**Volume per atom and density for a set of crystals that contain gallium**

The table below lists the volume per atom and density of 8 crystals that contain gallium, as calculated with PBE in GPAW 26.7.0.

```
crystal        structure  volume per atom (Å³)  density (g/cm³)
Al2GaP3             Imm2                21.058              2.8
AlGa5As6            C222                23.921              4.8
Al2Ga2Cu7          P-6m2                13.719              7.0
LaAl2Ga2          I4/mmm                20.806              5.3
AlGa5BiAs5          P3m1                25.379              5.2
GaGeSnSb3Te8          Pm                30.662              6.4
Li4Ga3InSe8          R3m                24.930              4.1
GaCuAsBr      I2_12_12_1                24.892              4.8
```

Of the crystals listed, Al2Ga2Cu7 has the highest density, at 7.0 g/cm³, and Al2GaP3 the lowest, at 2.8 g/cm³. The values of the volume per atom and of the density show no evident relation to each other in this table. The density is obtained as the mean atomic mass divided by the volume per atom. With the mass in u and the volume in Å³, the quotient is multiplied by 1.6605 to give g/cm³. Al2GaP3 (volume per atom 21.058 Å³, density 2.8 g/cm³) and LaAl2Ga2 (volume per atom 20.806 Å³, density 5.3 g/cm³) agree closely in the first property but not in the second.

It cannot be concluded from these calculations that all of the crystals listed can be made, since some exist only on paper.